Worked example: work function and mean nearest-neighbour distance for films that contain silicon

Below are 10 films that contain silicon. Their work function and mean nearest-neighbour distance were computed at the PBEsol level with VASP 6.6.1.

```
crystal            crystal structure                     film  work function (eV)  mean nearest-neighbour distance (Å)
ScHf3Si4(100)                      –  14 Å, Sc at the surface                 2.3                                 2.55
SrAlSi(11-20)                  P-6m2                    4.2 Å                 3.5                                 2.67
Ce2AlFe2Si(100)                    –   8 Å, Al at the surface                 3.6                                 2.43
TiSi(010)                       Cmmm                   10.3 Å                 3.7                                 2.62
HfTaSi(010)                     Pnma                    5.4 Å                 3.8                                 2.62
Sr3La2Si10(11-20)                  –  10 Å, La at the surface                 3.9                                 2.64
TiCo2MoSi2(010)               Pmc2_1                   13.8 Å                 4.0                                 2.34
Pd2SiGe(100)                  Pmn2_1                    7.0 Å                 4.6                                 2.41
Ni2Si(010)                      Pnma                    7.4 Å                 5.0                                 2.28
Ni3Si(111)                Cu3Au type                    4.0 Å                 5.0                                 2.39
```

Next we compare the mean nearest-neighbour distance with the work function. Crystals with a larger mean nearest-neighbour distance mostly have a smaller work function. An example against the trend is Sr3La2Si10(11-20) compared with ScHf3Si4(100). With 2.64 Å against 2.55 Å, Sr3La2Si10(11-20) has the larger mean nearest-neighbour distance. Its work function, however, is larger: 3.9 eV against 2.3 eV.